### Sheets that contain hafnium compared by ionisation energy, electron affinity and band gap

The table lists the ionisation energy, electron affinity and band gap of 13 sheets that contain hafnium. All values were calculated with r2SCAN+D3(BJ) in GPAW 26.7.0.

\begin{tabular}{lrrrr}
\hline
crystal & form & ionisation energy (eV) & electron affinity (eV) & band gap (eV) \\
\hline
Hf3Te2Se3S & 2 layers & 5.1 & 4.8 & 0.27 \\
Hf2TeSe2S & 2 layers & 5.2 & 4.9 & 0.35 \\
Hf2TiSe6 & 2 layers & 5.7 & 5.4 & 0.30 \\
ZrHf2TiSe8 & 2 layers & 5.8 & 5.3 & 0.46 \\
Zr2HfTiSe8 & 2 layers & 5.8 & 5.4 & 0.38 \\
ZrHfSe4 & 2 layers & 5.9 & 5.1 & 0.80 \\
Hf2TiSe3S3 & 2 layers & 6.0 & 5.5 & 0.48 \\
ZrHf2Se5S & single layer & 6.0 & 5.0 & 0.99 \\
HfS3 & 3 layers & 6.2 & 4.8 & 1.45 \\
Hf2Sn2Se5S3 & single layer & 6.3 & 5.1 & 1.22 \\
Hf2SnS6 & 2 layers & 6.9 & 5.5 & 1.36 \\
HfSnS4 & 2 layers & 6.9 & 6.3 & 0.65 \\
HfSn2S6 & 2 layers & 6.9 & 5.6 & 1.36 \\
\hline
\end{tabular}

On average, the ionisation energy is 6.8 eV for the 4 crystals that contain tin. For the rest, it is 5.7 eV. In most cases, a higher ionisation energy goes with a larger band gap. An exception is HfSnS4. Its ionisation energy of 6.9 eV is higher than the 6.2 eV of HfS3. Its band gap of 0.65 eV is smaller than the 1.45 eV of HfS3.